Calculated maximum atomic spin moment and gap between filled and empty levels of point defects in crystals that contain oxygen

Below are 11 point defects in crystals that contain oxygen with their maximum atomic spin moment and gap between filled and empty levels, each calculated with PBEsol using CP2K. We took the structures as relaxed with r2SCAN and did not relax them again.

| crystal | crystal structure | defect | max. spin moment of an atom (μB) | gap between filled and empty levels (eV) |
|---|---|---|---|---|
| BiFeO3 | R3c | Li-doped, cell of 40 atoms | 3.871 | 0.00 |
| ZrSiO4 | I4_1/amd | W-doped, cell of 48 atoms | 2.119 | 0.00 |
| Sr2MnO4 | I4/mmm | Fe-doped, cell of 28 atoms | 3.184 | 0.00 |
| HfO2 | P2_1/c | Mo-doped, cell of 24 atoms | 0.000 | 0.00 |
| CsSbP2O8 | P-3 | 12.5% N | 0.920 | 0.00 |
| InGaZnO4 | R3m | Nb-doped, cell of 28 atoms | 0.000 | 0.00 |
| MnWO4 | P2/c | W vacancy, cell of 23 atoms | 3.889 | 0.11 |
| BiVO4 | I4_1/a | close pair of Cl dopants, cell of 24 atoms | 1.845 | 0.20 |
| YNbO4 | C2/c | Y-on-Nb antisite, cell of 24 atoms | 0.542 | 0.29 |
| Li3PO4 | Pmn2_1 | N-doped, cell of 32 atoms | 0.860 | 0.64 |
| Ta2NbSbO10 | Cm | 5% N | 0.832 | 0.73 |

We see no clear trend linking the gap between filled and empty levels to the maximum atomic spin moment in this set.